## Calculated maximum atomic spin moment and maximum gap near the Fermi level of point defects in crystals that contain calcium

In a series of SIESTA calculations with WC, the maximum atomic spin moment and maximum gap near the Fermi level were determined for 6 point defects in crystals that contain calcium, and the table summarizes the outcome. The structures used here were not relaxed in the present calculations but had previously been relaxed with PBEsol.

| crystal | crystal structure | defect | max. spin moment of an atom (μB) | max. gap near the Fermi level (eV) |
|---|---|---|---|---|
| CaTi4P6O24 | R-3 | Ti vacancy (site 1 of 2), cell of 34 atoms | 0.5 | 2.29 |
| CaCN2 | R-3m | C vacancy, −0.5% biaxial strain in the (0001) plane, cell of 31 atoms | 0.8 | 2.39 |
| CaV2O6 | C2/m | Ti-doped, cell of 27 atoms | 0.5 | 2.59 |
| CaZrTa2O8 | C2 | W-doped, cell of 24 atoms | 0.7 | 2.67 |
| CaSiSnO5 | C2/c | Ga-doped, cell of 32 atoms | 0.2 | 3.10 |
| CaCO3 | R-3c | Ca vacancy, cell of 39 atoms | 0.1 | 5.03 |

At the upper end of the maximum gap near the Fermi level values stands the Ca vacancy in CaCO3 with 5.03 eV, and at the lower end stands the Ti vacancy in CaTi4P6O24 with 2.29 eV. A general tendency emerges from the data, in that a smaller maximum atomic spin moment is usually found in crystals with a larger maximum gap near the Fermi level. Not all crystals follow the trend, as W-doped CaZrTa2O8 and the Ti vacancy in CaTi4P6O24 show. The maximum gap near the Fermi level is larger for W-doped CaZrTa2O8 (2.67 eV versus 2.29 eV), but the maximum atomic spin moment of W-doped CaZrTa2O8, 0.7 μB, is larger than that of the Ti vacancy in CaTi4P6O24, 0.5 μB.